This table gathers calculated values of the outward shift of the neighbours and gap between filled and empty levels for 14 point defects in crystals that contain silicon. All of them come from PBEsol calculations run in VASP 6.6.1.

\begin{tabular}{lrrrr}
\hline
crystal & crystal structure & defect & mean outward shift of neighbours (Å) & gap between filled and empty levels (eV) \\
\hline
Si3Ge2SnN8 & C2 & Si-on-Ge antisite, cell of 28 atoms & -0.090 & 2.4 \\
Si2GeSnO8 & Immm & O vacancy (next to 2 Si), cell of 35 atoms & 0.157 & 2.3 \\
Si2Ge3SnN8 & Pm & Sn-on-Ge antisite (site 1 of 3), cell of 28 atoms & 0.132 & 2.1 \\
Si5SnC6 & C2 & Si-on-C antisite (site 3 of 3), cell of 36 atoms & 0.262 & 0.7 \\
W2MoSi6 & C222 & Mo-on-W antisite, cell of 36 atoms & -0.004 & 0.0 \\
SiSnC2 & P3m1 & C vacancy (next to 1 Si), cell of 31 atoms & 0.035 & 0.0 \\
ZrHfSiGeO8 & I-4 & Zr-on-Hf antisite, cell of 48 atoms & 0.015 & 4.2 \\
Ru4Si3Ge & R3 & Ru-on-Ge antisite, cell of 32 atoms & -0.029 & 0.0 \\
GeSiC2 & R3m & Ge-on-C antisite (next to 1 Ge and 3 Si), cell of 28 atoms & 0.271 & 1.2 \\
Hf2SiSnO8 & Imm2 & Hf vacancy (site 2 of 2), cell of 23 atoms & 0.092 & 0.0 \\
Si7SnC8 & Pm & C vacancy (site 6 of 8), cell of 31 atoms & 0.004 & 0.0 \\
Si4SnC5 & R3m & Sn-on-Si antisite (site 1 of 4), cell of 40 atoms & 0.179 & 0.7 \\
Si5GeSn2 & Cmm2 & Sn-on-Ge antisite, cell of 32 atoms & 0.132 & 0.1 \\
SiO2 & P3\_221 & O vacancy, cell of 26 atoms & -0.323 & 5.5 \\
\hline
\end{tabular}

No clear connection between the outward shift of the neighbours and the gap between filled and empty levels can be seen in these results. The 5 crystals that contain carbon have a mean outward shift of the neighbours of 0.150 Å, while the remaining crystals average 0.009 Å. Of the crystals in the table, the Ge-on-C antisite in GeSiC2 has the largest outward shift of the neighbours, at 0.271 Å, and the O vacancy in SiO2 the smallest outward shift of the neighbours, at -0.323 Å.